**Results for crystals that contain rhenium: density and volume per atom**

For 8 crystals that contain rhenium, density and volume per atom were calculated with rev-vdW-DF2 in VASP and are tabulated below. The mean atomic mass is taken from the formula rather than computed.

```
crystal            density (g/cm³)  mean atomic mass (u)  volume per atom (Å³)
Re4TeSe5S2 (P3m1)             9.23                 111.0                  20.0
HfRe2 (P6_3/mmc)             17.85                 183.6                  17.1
ReMo3Te8 (Pmm2)               8.17                 124.6                  25.3
ReWTe3Se (P3m1)               9.44                 138.6                  24.4
Re2Te3S (P-3m1)               9.62                 131.2                  22.7
ReMoS4 (Cc)                   6.43                  68.4                  17.7
ReO3 (ReO3 type)              7.17                  58.6                  13.6
ReTe2Cl12 (P-1)               3.59                  57.8                  26.7
```

ReTe2Cl12 shows the largest volume per atom here (26.7 Å³), while ReO3 shows the smallest (13.6 Å³). In this set, the density does not follow the volume per atom in any clear way. In g/cm³, the density equals 1.6605 times the mean atomic mass in u over the volume per atom in Å³. Averaged over the 5 crystals that contain tellurium, the volume per atom is 23.8 Å³. For the rest it is 16.1 Å³.